### Numerical results for point defects in crystals that contain copper: distance to the site's neighbours, change in volume per atom and density of states near the Fermi level

This table contains 8 point defects in crystals that contain copper. For each, the distance to the site's neighbours, change in volume per atom and density of states near the Fermi level were calculated with r2SCAN in the unnamed code.

| crystal | crystal structure | defect | mean distance to neighbours (Å) | change in volume (%) | DOS within 0.4 eV of the Fermi level (states/eV per atom) |
|---|---|---|---|---|---|
| ScCu | CsCl type | Ta-doped, cell of 32 atoms | 2.65 | -0.70 | 0.7 |
| Ti2Cu | I4/mmm | Ni-doped, cell of 27 atoms | 2.75 | -0.58 | 0.6 |
| CuO | P4_2/mmc | H-doped, cell of 32 atoms | 1.80 | -1.30 | 0.5 |
| Cu3AsSe4 | I-42m | Ni-doped, cell of 32 atoms | 2.29 | -0.41 | 0.4 |
| Cu3Pd | R-3m | 11.1% Zn, −1% biaxial strain in the (111) plane | 2.56 | -0.43 | 0.3 |
| Cu2Sb | P4/nmm | 25% Pb | 2.81 | 1.32 | 0.3 |
| Sr2Cu6P5 | I4/mmm | Cl-doped, cell of 26 atoms | 2.82 | 6.51 | 0.3 |
| ZnCu | R-3m | In-doped, cell of 32 atoms | 2.70 | 2.21 | 0.3 |

In most cases, a higher density of states near the Fermi level goes with a smaller change in volume per atom. The tendency does not hold for Ta-doped ScCu compared with H-doped CuO. Although the density of states near the Fermi level of Ta-doped ScCu is higher, at 0.7 states/eV per atom against 0.5 states/eV per atom, its change in volume per atom of -0.70 % is larger than the -1.30 % of H-doped CuO. Cl-doped Sr2Cu6P5 shows the largest change in volume per atom in the table, 6.51 %. The smallest change in volume per atom, -1.30 %, belongs to H-doped CuO.